A comparison of effective electron mass and formation energy among crystals of space group P3m1

Here we give the effective electron mass and formation energy for 13 crystals of space group P3m1. These are calculated values, obtained with r2SCAN+D3(BJ) in GPAW 26.7.0.

```
crystal,electron mass (mₑ),formation energy (eV/atom)
K2ZnSiH8,0.88,-0.064
TiSnSeS3,0.82,-1.004
ScAlSe3,0.59,-1.475
AlGaSeS,0.54,-0.840
SiSnS4,0.45,-0.588
GeSnS4,0.40,-0.459
Al3InAs2P2,0.34,-0.556
Al3As2P,0.32,-0.641
GaInS2,0.20,-0.769
GaIn3TeSeS2,0.16,-0.648
Ga2TeSe,0.14,-0.528
Ga3In5Se8,0.13,-0.652
Ga2In2TeSe3,0.13,-0.590
```

Across the table, the effective electron mass does not follow the formation energy in any obvious way. For the other crystals the mean effective electron mass is 0.54 mₑ, whereas the 6 crystals that contain gallium average 0.22 mₑ.